The lattice parameter a, density and minimum direct gap given here for 7 crystals of space group Fm-3m were obtained by calculation, with RPBE as the method and GPAW as the code. The mean atomic mass listed here is derived from the formula, not computed by the workflow.

```
crystal    mean atomic mass (u)  a (Å)  density (g/cm³)  minimum direct gap (eV)
LaScAl2O6                    33   7.55              5.2                    1.736
K2TaNbO6                     45   8.11              5.6                    1.772
LaLuAl2O6                    46   7.59              7.1                    3.312
LaAl2BiO6                    50   7.68              7.3                    2.094
Ba2TiSnO6                    54   8.28              6.3                    2.574
Li3Bi                        57   6.81              4.8                    0.850
Ba2ZrSnO6                    58   8.46              6.4                    3.634
```

Comparing the columns shows that a larger lattice parameter a mostly accompanies a larger minimum direct gap, even if the pattern has exceptions. Not every pair fits the tendency. The minimum direct gap of LaLuAl2O6 (3.312 eV) is larger than that of K2TaNbO6 (1.772 eV), but the lattice parameter a of LaLuAl2O6, 7.59 Å, is smaller than the 8.11 Å found for K2TaNbO6. Of the crystals in the table, Ba2ZrSnO6 has the largest lattice parameter a, at 8.46 Å, and Li3Bi the smallest lattice parameter a, at 6.81 Å.